## Calculated bulk modulus and elastic constant C13 of crystals that contain arsenic

This page gives calculated bulk modulus and elastic constant C13 for 13 crystals that contain arsenic. The calculations were done in UPET at the PET-OMat-S level.

| crystal | structure | bulk modulus (GPa) | C13 (GPa) |
|---|---|---|---|
| GaAlAs2 | P3m1 | 63.13 | 26.4 |
| CdSnAs2 | I-42d | 42.32 | 35.2 |
| LiMgAs | P4/nmm | 52.09 | 26.1 |
| Li6CoAs2 | P-62m | 39.74 | 7.2 |
| In3As2N | I-4m2 | 62.16 | 49.0 |
| Cu2AuAsSe4 | P-42m | 60.04 | 52.5 |
| VMnSbAs | P3m1 | 67.45 | 74.2 |
| ZnSnAs2 | P3m1 | 49.69 | 19.7 |
| BaCd2As2 | P-3m1 | 42.99 | 25.7 |
| KMgAs | P6_3mc | 23.58 | 3.6 |
| SrMg2AsP | P3m1 | 50.12 | 26.6 |
| NbSiAs | P4/nmm | 153.37 | 89.1 |
| BaCoCuAs2 | I-4m2 | 58.26 | 47.0 |

There is a rough trend that the elastic constant C13 is higher where the bulk modulus is higher. The trend breaks for GaAlAs2 and BaCoCuAs2. GaAlAs2 has a bulk modulus of 63.13 GPa and BaCoCuAs2 one of 58.26 GPa, yet the elastic constant C13 is 26.4 GPa for GaAlAs2 and 47.0 GPa for BaCoCuAs2, so lower for GaAlAs2. Crystals that contain magnesium (3 of them) have a mean elastic constant C13 of 18.8 GPa, compared with 42.6 GPa for the others. In terms of elastic constant C13, KMgAs sits at the low end with 3.6 GPa and NbSiAs at the high end with 89.1 GPa.